## Calculated electron affinity, band gap and ionisation energy of sheets that contain sulfur

The table below gives the electron affinity, band gap and ionisation energy of 8 sheets that contain sulfur, all calculated with r2SCAN in GPAW 26.7.0. The crystal structures had previously been relaxed with PBE+D3(BJ).

```
crystal,form,electron affinity (eV),band gap (eV),ionisation energy (eV)
As2S3,2 layers,3.5,2.2,5.77
GaS,4 layers,3.9,2.0,5.96
WS2,2 layers,4.0,1.5,5.45
NbS2Cl2,single layer,4.0,1.9,5.88
MoS2,single layer,4.3,1.9,6.14
SnS2,4 layers,5.2,1.7,6.94
ZrSnS4,single layer,6.3,0.6,6.88
TiSnS4,3 layers,6.5,0.2,6.65
```

Crystals with a higher ionisation energy tend to have a larger electron affinity as well, although the relation is not strict. The tendency does not hold for SnS2 and TiSnS4. With an ionisation energy of 6.94 eV, SnS2 exceeds TiSnS4 (6.65 eV), while its electron affinity of 5.2 eV is smaller than the 6.5 eV of TiSnS4.